The following table gives formation energy and maximum zone-centre phonon frequency without LO shift for 16 crystals that contain boron. Each value is a calculated one. The method is MACE-MPA-0, and the program is MACE.

```
crystal     structure  formation energy (eV/atom)  max. phonon at Γ, no LO shift (cm⁻¹)
Y2InBN4            Cm                      -0.790                                1593.0
GdB5C            P4mm                      -0.375                                1347.2
ScGa3B4O12        R32                      -2.473                                1276.3
Al2B2AsN3        Amm2                      -0.463                                1105.9
Al3In3B2N8       P3m1                      -0.396                                1051.3
TaMn2B6        P6/mmm                      -0.454                                 903.4
ScBP2              Cm                      -0.547                                 875.8
ScGaBN3            Cm                      -0.810                                 797.5
TaMoB4           Pmmm                      -0.481                                 771.5
FeCoB2           Amm2                      -0.353                                 716.6
AlIn6BN8        P-42m                      -0.148                                 714.7
FeCo2NiB4          Pm                      -0.322                                 670.6
Nb2MnB2        P4/mbm                      -0.667                                 665.5
Al2B3As5          R3m                       0.059                                 471.6
Ni6BC2          P-62m                       0.170                                 458.5
Ga2B2Sb3As         Pm                       0.173                                 443.0
```

Of all crystals here, Ga2B2Sb3As has the highest formation energy, with 0.173 eV/atom. At the other end is ScGa3B4O12, with -2.473 eV/atom. There is an inverse trend between the maximum zone-centre phonon frequency without LO shift and the formation energy. Crystals with a higher maximum zone-centre phonon frequency without LO shift mostly show a lower formation energy.

GdB5C and ScGaBN3 go against this trend. GdB5C has the higher maximum zone-centre phonon frequency without LO shift of the two, 1347.2 cm⁻¹ against 797.5 cm⁻¹. Yet its formation energy is higher: -0.375 eV/atom against -0.810 eV/atom. Al3In3B2N8 likewise goes against the tendency when set beside Nb2MnB2. Its maximum zone-centre phonon frequency without LO shift of 1051.3 cm⁻¹ exceeds the 665.5 cm⁻¹ of Nb2MnB2. However, the formation energy of Al3In3B2N8 is higher: -0.396 eV/atom, against -0.667 eV/atom for Nb2MnB2.